## Effective hole mass and band gap of crystals of space group R-3

The table below lists the effective hole mass and band gap of 12 crystals of space group R-3, as calculated with rev-vdW-DF2 in VASP 6.6.1.

```
crystal	hole mass (mₑ)	band gap (eV)
PbPTe3	0.243	0.463
ZnPTe3	0.323	0.490
Si3SnO6	0.509	1.056
HfSnO3	0.578	2.305
GeSiO3	0.592	2.831
SnPS3	0.702	1.452
CdPSe3	0.943	1.061
AsI3	0.943	1.926
SbI3	1.113	1.955
AgBiP2Se6	1.580	1.091
Na2ReI6	2.034	0.535
CrBr3	2.775	1.323
```

The effective hole mass ranges from 0.243 mₑ for PbPTe3 to 2.775 mₑ for CrBr3. No clear connection between the band gap and the effective hole mass can be seen among these crystals.